### Table of band gap and mean nearest-neighbour distance: crystals of space group P6_3mc

For 8 crystals of space group P6_3mc we have calculated the band gap and mean nearest-neighbour distance with rSCAN, and the runs were done in VASP. The results are tabulated below. The mean atomic mass given in the table is simply taken from the formula of each crystal.

```
crystal  band gap (eV)  mean atomic mass (u)  mean nearest-neighbour distance (Å)
BiTeF             1.42                 118.5                                 2.70
MgS               4.12                  28.2                                 2.44
HgS               0.00                 116.3                                 2.57
LaTeF             1.82                  95.2                                 2.75
LiCoO2            1.83                  24.5                                 1.95
ZnS               2.74                  48.7                                 2.33
HgTe              0.00                 164.1                                 2.85
CdS               1.55                  72.2                                 2.55
```

There is a general tendency in the table for a higher mean atomic mass to go with a smaller band gap, although it does not hold for every pair. Compare BiTeF and HgS. Although BiTeF has the higher mean atomic mass (118.5 u, with 116.3 u for HgS), its band gap is larger, at 1.42 eV against 0.00 eV. With just one element replaced by the next in its group, the band gap goes down step by step: ZnS 2.74 eV, CdS 1.55 eV, HgS 0.00 eV.